### Formation energy, minimum optical phonon frequency and density of crystals of two elements

Below are 8 crystals of two elements. For each, the table gives formation energy, minimum optical phonon frequency and density as calculated with PET-MAD-S 1.6 in UPET.

| crystal | formation energy (eV/atom) | min. optical phonon at Γ (cm⁻¹) | density (g/cm³) |
|---|---|---|---|
| Ge3As4 (P6_3/m) | 0.23 | -74.5 | 4.5 |
| Si3Sn (R3m) | 0.14 | 79.6 | 3.6 |
| AuPd (R-3m) | -0.05 | 92.1 | 15.5 |
| NbGa3 (I4/mmm) | -0.35 | 92.8 | 8.0 |
| ZnAl (R-3m) | 0.02 | 124.8 | 5.1 |
| ZnAl (P4/mmm) | 0.11 | 174.9 | 4.9 |
| NbP (I4_1md) | -1.11 | 177.3 | 6.4 |
| Mg2Sn (antifluorite) | -0.27 | 187.5 | 3.6 |

Mg2Sn has the highest minimum optical phonon frequency in the table, 187.5 cm⁻¹. Ge3As4 has the lowest minimum optical phonon frequency, -74.5 cm⁻¹. Minimum optical phonon frequency and formation energy tend to move in opposite directions. Where the minimum optical phonon frequency is higher, the formation energy is mostly lower. ZnAl (P4/mmm) goes against this: its minimum optical phonon frequency is higher than that of AuPd (174.9 cm⁻¹ against 92.1 cm⁻¹), yet its formation energy is higher (0.11 eV/atom against -0.05 eV/atom). Imaginary phonon frequencies are listed here as negative numbers. Any such entry shows that the structure is unstable in this form.